Listed below are 8 crystals of space group R-3m together with their density, mean nearest-neighbour distance and formation energy, as obtained from calculations with MACE-MPA-0 in MACE 0.3.16. Unlike the other columns, the mean atomic mass is derived from the formula alone and not from the calculations.

```
crystal,density (g/cm³),mean nearest-neighbour distance (Å),formation energy (eV/atom),mean atomic mass (u)
Hf2CN,13.148,2.2639,-1.48,95.75
VW,13.090,2.6576,-0.08,117.39
Hf3C2,12.354,2.2636,-0.86,111.90
WMoN2,12.117,2.1995,0.01,76.95
ErNbC2,8.993,2.3176,-0.53,71.05
Cu3AuO2,8.139,1.8959,-0.38,69.93
Mg3P2O8,3.356,1.6549,-2.62,20.22
Al6C3O2,2.865,1.9299,-0.76,20.90
```

The mean nearest-neighbour distance ranges from 1.6549 Å for Mg3P2O8 to 2.6576 Å for VW. The data suggest that mean nearest-neighbour distance and mean atomic mass are linked, in the sense that a higher mean atomic mass is mostly found together with a larger mean nearest-neighbour distance. The trend does not hold for all pairs. The mean nearest-neighbour distance of ErNbC2 is larger than that of Hf3C2 (2.3176 Å against 2.2636 Å), but its mean atomic mass is lower (71.05 u against 111.90 u). Although the mean nearest-neighbour distance of Cu3AuO2 (1.8959 Å) is close to that of Al6C3O2 (1.9299 Å), the two differ clearly in mean atomic mass, with 69.93 u against 20.90 u.